Computed values: maximum gap near the Fermi level, outward shift of the neighbours and defect formation energy of point defects in crystals that contain tungsten

VASP 6.6.1 was used with rev-vdW-DF2 to calculate the maximum gap near the Fermi level, outward shift of the neighbours and defect formation energy of 7 point defects in crystals that contain tungsten. The table gives the results.

```
crystal    crystal structure                                                                                 defect  max. gap near the Fermi level (eV)  mean outward shift of neighbours (Å)  defect formation energy (eV)
W2TeSe3                P-3m1                                                           Te vacancy, cell of 35 atoms                                0.57                                  -0.1                          2.01
WMoTe2Se2               P3m1  Se vacancy (next to 3 W), +2.25% biaxial strain in the (0001) plane, cell of 23 atoms                                0.41                                  -0.1                          3.54
WTeSe                  P-6m2                                                    Se-on-Te antisite, cell of 24 atoms                                0.69                                   0.0                         -0.82
WMo3S8                  Pmm2                                              S vacancy (site 1 of 4), cell of 23 atoms                                0.42                                   0.0                          3.36
W2Se3S                  P3m1                                       S-on-Se antisite (site 2 of 3), cell of 24 atoms                                0.91                                   0.0                         -0.62
WMo3Se8                P-6m2                                             Se vacancy (site 3 of 4), cell of 35 atoms                                0.29                                   0.0                          2.97
WMoTeS3                 P3m1                                                     Mo-on-W antisite, cell of 24 atoms                                0.50                                   0.0                         -0.24
```

Crystals with a higher defect formation energy mostly have a smaller maximum gap near the Fermi level. The Te vacancy in W2TeSe3 is an exception. Its defect formation energy is higher than that of the Mo-on-W antisite in WMoTeS3, 2.01 eV against -0.24 eV. Yet its maximum gap near the Fermi level is larger, 0.57 eV against 0.50 eV. In defect formation energy, the Se vacancy in WMoTe2Se2 leads the table with 3.54 eV. The Se-on-Te antisite in WTeSe comes last with -0.82 eV. Averaged over the 4 crystals that contain molybdenum, the defect formation energy is 2.41 eV. Averaged over the others, it is 0.19 eV.

No charged defects are included. The energies are for atom exchange with the pure elements.